The table below lists the volume per atom and density of 10 crystals that contain tellurium, as calculated with LDA in VASP. Unlike the other columns, the mean atomic mass is obtained from the formula alone and not from the calculations.

| crystal | structure | volume per atom (Å³) | mean atomic mass (u) | density (g/cm³) |
|---|---|---|---|---|
| NbTe | zinc blende | 29.24 | 110 | 6.261 |
| AsTe | rock salt | 24.56 | 101 | 6.846 |
| CsLiCr2Te2S3 | P3m1 | 20.87 | 66 | 5.262 |
| YTe | WC type | 27.62 | 108 | 6.508 |
| MoTe2 | Pmn2_1 | 24.03 | 117 | 8.088 |
| SiTe | P6/mmm | 23.00 | 78 | 5.620 |
| SrIrTe3 | cubic perovskite | 29.02 | 133 | 7.583 |
| PbTe | NiAs type | 32.89 | 167 | 8.452 |
| HfTeS | P3m1 | 24.31 | 113 | 7.699 |
| BiTe | CsCl type | 28.18 | 168 | 9.917 |

Taken as a whole, the data suggest that a larger volume per atom is usually accompanied by a higher mean atomic mass. The tendency does not hold for YTe and MoTe2. With a volume per atom of 27.62 Å³, YTe exceeds MoTe2 (24.03 Å³) in this respect, but its mean atomic mass of 108 u is lower than that of MoTe2, which is 117 u. Among the crystals listed, PbTe has the largest volume per atom, at 32.89 Å³, and CsLiCr2Te2S3 the smallest, at 20.87 Å³.